Point defects in crystals that contain tellurium: computed change in volume per atom and distance to the site's neighbours

We calculate the change in volume per atom and distance to the site's neighbours of 15 point defects in crystals that contain tellurium with HISS, using the unnamed code, and collect the results in the table below.

```
crystal      crystal structure                      defect  change in volume (%)  mean distance to neighbours (Å)
In3CuAs2Te2              P-4m2  Mn-doped, cell of 32 atoms                   2.6                             2.75
HgTe               zinc blende  Ca-doped, cell of 32 atoms                   1.7                             2.98
CdAg2GeTe4               I-42m  Sn-doped, cell of 32 atoms                   1.3                             2.75
Ag2HgGeTe3S                 Cm  Se-doped, cell of 32 atoms                   0.8                             2.54
ZnTe               zinc blende  Mo-doped, cell of 32 atoms                   0.5                             2.68
MgHg3Te4                 I-42m  Cd-doped, cell of 32 atoms                   0.0                             2.82
CdTe                  wurtzite  Ga-doped, cell of 36 atoms                   0.0                             2.81
SrZrTeO6                  P312  Hf-doped, cell of 54 atoms                  −0.1                             2.08
Ag2SiTe3                Cmc2_1  Au-doped, cell of 36 atoms                  −0.4                             2.75
ScInTe2                    R3m  Bi-doped, cell of 28 atoms                  −0.5                             3.03
La4InTe3                I4/mmm  Zn-doped, cell of 32 atoms                  −0.8                             3.19
PdTe2                CdI2 type  Ni-doped, cell of 27 atoms                  −0.8                             2.58
Zr5Te4                    I4/m   P-doped, cell of 27 atoms                  −0.9                             2.69
ZnCuAgSnTe4                I-4  Ti-doped, cell of 32 atoms                  −1.0                             2.62
GaHgSbTe                   R3m                      25% Se                  −2.1                             2.68
```

The largest value of the change in volume per atom belongs to Mn-doped In3CuAs2Te2 (2.6 %) and the smallest to GaHgSbTe with 25% Se (−2.1 %). In this table the change in volume per atom and the distance to the site's neighbours show no clear relation.